For 14 crystals of space group P2_1/m that contain silicon, the density and mean nearest-neighbour distance given below were obtained from PBE calculations performed with SIESTA.

| crystal | density (g/cm³) | mean nearest-neighbour distance (Å) |
|---|---|---|
| CoPdSi2 | 6.83 | 2.3377 |
| TiIrSi2 | 8.50 | 2.4530 |
| PdPtSi2 | 9.68 | 2.4598 |
| NiPtSiGe | 9.95 | 2.3988 |
| Pd4Si3Ge | 7.75 | 2.4910 |
| BaNaLi4Si2 | 2.18 | 2.8191 |
| PdRuSi2 | 7.62 | 2.4425 |
| ZrTiSi2 | 4.92 | 2.5542 |
| NiPdSi2 | 6.67 | 2.3598 |
| Ir2SiGe | 13.14 | 2.4519 |
| Pt2SiGe | 12.55 | 2.4695 |
| Pt4Si3Ge | 12.23 | 2.4658 |
| Ru2SiGe | 8.70 | 2.4712 |
| Ni4Si3Ge | 6.45 | 2.3105 |

The mean nearest-neighbour distance is largest for BaNaLi4Si2 (2.8191 Å) and smallest for Ni4Si3Ge (2.3105 Å). A comparison of the mean nearest-neighbour distance with the density reveals no clear trend for the crystals listed. A similar mean nearest-neighbour distance does not imply a similar density, as TiIrSi2 (2.4530 Å, 8.50 g/cm³) and Ir2SiGe (2.4519 Å, 13.14 g/cm³) show. Descending the group, the mean nearest-neighbour distance shows no consistent direction (Ni4Si3Ge 2.3105 Å, Pd4Si3Ge 2.4910 Å, Pt4Si3Ge 2.4658 Å).